### Crystals of two elements: calculated transverse speed of sound and volume per atom

The transverse speed of sound and volume per atom given here for 11 crystals of two elements were obtained by calculation, with PBEsol as the method and the unnamed code as the code. No calculation is needed for the mean atomic mass, since it follows from the formula alone.

| crystal | mean atomic mass (u) | transverse speed of sound (km/s) | volume per atom (Å³) |
|---|---|---|---|
| CoSi (P2_13) | 43.5 | 4.319 | 10.54 |
| Ni2Rh7 (P-31m) | 93.1 | 3.474 | 12.92 |
| RhMo3 (Pm-3n) | 97.7 | 3.140 | 14.94 |
| Nb2Mo3 (R-3m) | 94.7 | 3.136 | 16.12 |
| Al2Se3 (Immm) | 58.2 | 2.947 | 21.04 |
| V8Au (I4/mmm) | 67.2 | 2.897 | 13.36 |
| Ta2I (C2/m) | 162.9 | 2.098 | 20.42 |
| Nb3W (Fm-3m) | 115.6 | 2.015 | 16.93 |
| MnS (Cmc2_1) | 43.5 | 1.917 | 19.31 |
| CuS (zinc blende) | 47.8 | 1.870 | 16.81 |
| YCd3 (Fm-3m) | 106.5 | 1.816 | 21.87 |

Of the crystals in the table, CoSi has the highest transverse speed of sound, at 4.319 km/s, and YCd3 the lowest transverse speed of sound, at 1.816 km/s. For most pairs of crystals in the table, the one whose volume per atom is larger has the lower transverse speed of sound.

A counterexample appears with Al2Se3 and CuS: with 21.04 Å³ against 16.81 Å³, Al2Se3 has the larger volume per atom, and still its transverse speed of sound is higher, at 2.947 km/s compared with 1.870 km/s. The comparison of Nb2Mo3 with V8Au gives another exception. Although the volume per atom of Nb2Mo3 is larger at 16.12 Å³, against 13.36 Å³ for V8Au, its transverse speed of sound of 3.136 km/s is higher than the 2.897 km/s found for V8Au.